**Minimum direct gap and effective hole mass of crystals of three elements**

For 20 crystals of three elements, the minimum direct gap and effective hole mass were calculated with revTPSS in VASP 6.6.1, and the table gathers the results. The structures themselves come from an earlier relaxation with PBEsol. Mean atomic masses are fixed by the formula alone and are not outputs of the calculations.

```json
[
  {"crystal": "TiSiO4", "structure": "Cmmm", "minimum direct gap (eV)": 1.212, "mean atomic mass (u)": 23.32, "hole mass (mₑ)": 1.721},
  {"crystal": "Na2FeO3", "structure": "Cmc2_1", "minimum direct gap (eV)": 0.554, "mean atomic mass (u)": 24.97, "hole mass (mₑ)": 2.012},
  {"crystal": "InB3N4", "structure": "P-43m", "minimum direct gap (eV)": 3.410, "mean atomic mass (u)": 25.41, "hole mass (mₑ)": 1.039},
  {"crystal": "VGaO4", "structure": "Cmmm", "minimum direct gap (eV)": 0.545, "mean atomic mass (u)": 30.78, "hole mass (mₑ)": 1.755},
  {"crystal": "Zr2Si3C5", "structure": "R3m", "minimum direct gap (eV)": 1.167, "mean atomic mass (u)": 32.68, "hole mass (mₑ)": 1.607},
  {"crystal": "ZnBeS2", "structure": "P6_3mc", "minimum direct gap (eV)": 3.429, "mean atomic mass (u)": 34.63, "hole mass (mₑ)": 0.552},
  {"crystal": "LiNbCl6", "structure": "R-3", "minimum direct gap (eV)": 2.321, "mean atomic mass (u)": 39.07, "hole mass (mₑ)": 1.396},
  {"crystal": "BaCa3O4", "structure": "C2/m", "minimum direct gap (eV)": 3.050, "mean atomic mass (u)": 40.20, "hole mass (mₑ)": 0.931},
  {"crystal": "Ga2BP3", "structure": "P3m1", "minimum direct gap (eV)": 0.979, "mean atomic mass (u)": 40.53, "hole mass (mₑ)": 0.247},
  {"crystal": "ZnGeP2", "structure": "I-42d", "minimum direct gap (eV)": 1.303, "mean atomic mass (u)": 49.99, "hole mass (mₑ)": 0.198},
  {"crystal": "HfSiC2", "structure": "P3m1", "minimum direct gap (eV)": 0.736, "mean atomic mass (u)": 57.65, "hole mass (mₑ)": 0.804},
  {"crystal": "PbTiO3", "structure": "cubic perovskite", "minimum direct gap (eV)": 1.620, "mean atomic mass (u)": 60.61, "hole mass (mₑ)": 0.406},
  {"crystal": "PbTiO3", "structure": "P4mm", "minimum direct gap (eV)": 2.302, "mean atomic mass (u)": 60.61, "hole mass (mₑ)": 0.463},
  {"crystal": "CsCu2Cl3", "structure": "Cmcm", "minimum direct gap (eV)": 2.111, "mean atomic mass (u)": 61.06, "hole mass (mₑ)": 3.513},
  {"crystal": "Ga2AsP", "structure": "P-4m2", "minimum direct gap (eV)": 1.290, "mean atomic mass (u)": 61.34, "hole mass (mₑ)": 0.163},
  {"crystal": "AlIn2As3", "structure": "Imm2", "minimum direct gap (eV)": 0.552, "mean atomic mass (u)": 80.23, "hole mass (mₑ)": 0.102},
  {"crystal": "ZnHgS2", "structure": "P6_3mc", "minimum direct gap (eV)": 0.595, "mean atomic mass (u)": 82.52, "hole mass (mₑ)": 0.228},
  {"crystal": "In4SbP3", "structure": "I-42m", "minimum direct gap (eV)": 0.354, "mean atomic mass (u)": 84.25, "hole mass (mₑ)": 0.082},
  {"crystal": "HfPbO3", "structure": "cubic perovskite", "minimum direct gap (eV)": 2.432, "mean atomic mass (u)": 86.74, "hole mass (mₑ)": 0.451},
  {"crystal": "AlIn2Sb3", "structure": "Imm2", "minimum direct gap (eV)": 0.471, "mean atomic mass (u)": 103.65, "hole mass (mₑ)": 0.082}
]
```

As a rule, though not without exceptions, the effective hole mass is smaller where the mean atomic mass is higher. The rule does not hold for every pair. CsCu2Cl3 has a higher mean atomic mass than ZnBeS2 (61.06 u against 34.63 u), yet a larger effective hole mass (3.513 mₑ against 0.552 mₑ). HfPbO3 and ZnGeP2 likewise do not follow the rule. The mean atomic mass of HfPbO3 is 86.74 u and thus higher than that of ZnGeP2 at 49.99 u, whereas the effective hole mass of HfPbO3, 0.451 mₑ, is larger than that of ZnGeP2, 0.198 mₑ. Those that contain phosphorus, 4 in all, reach a mean effective hole mass of 0.173 mₑ, while the remaining crystals average 1.066 mₑ. Compare CsCu2Cl3 and Ga2AsP: nearly equal in mean atomic mass (61.06 u and 61.34 u), they differ clearly in effective hole mass (3.513 mₑ and 0.163 mₑ).